This table gives 13 crystals of four elements and their formation energy, elastic constant C44, shear modulus and elastic constant C12. All values come from PET-OMAD-S calculations run in UPET.

```
crystal	structure	formation energy (eV/atom)	C44 (GPa)	shear modulus (GPa)	C12 (GPa)
Al2Ga2Sb3P	P3m1	-0.17	24	28.63	39.8
In8Sb4AsP3	P3m1	-0.09	18	21.27	38.6
TaNbCu6S8	P-42m	-0.63	18	25.01	16.1
LiMgCdPd	F-43m	-0.45	49	24.60	66.2
Li2PbAsN	P4/mmm	-0.06	18	27.10	57.6
Zr2Nb2RuN5	R3m	-1.18	160	119.48	175.2
Al2Ga2InAs5	I-4m2	-0.32	43	32.65	26.8
NaLiPdH4	I-4m2	-0.28	7	11.14	19.6
YSc2GaN4	R3m	-1.51	80	90.39	127.1
TaAl7Rh3W	P312	-0.38	62	66.93	132.8
Ga3InSb3N	R3m	0.03	26	21.20	49.8
Al3InAs2N2	P-4m2	-0.54	41	39.09	88.8
AlIn2As2N	I-4m2	-0.09	44	36.20	35.6
```

The shear modulus and the elastic constant C44 tend to rise together. A higher shear modulus usually goes with a higher elastic constant C44. Al2Ga2Sb3P and LiMgCdPd are an exception. Al2Ga2Sb3P has the higher shear modulus (28.63 GPa against 24.60 GPa). Yet its elastic constant C44 is lower, at 24 GPa against 49 GPa. The comparison of TaNbCu6S8 with Ga3InSb3N also runs against the tendency. The shear modulus of TaNbCu6S8 is 25.01 GPa, and that of Ga3InSb3N is 21.20 GPa. The elastic constant C44 of TaNbCu6S8, however, is lower, at 18 GPa compared with 26 GPa. Zr2Nb2RuN5 has the highest elastic constant C44 in the table (160 GPa). The lowest belongs to NaLiPdH4 (7 GPa).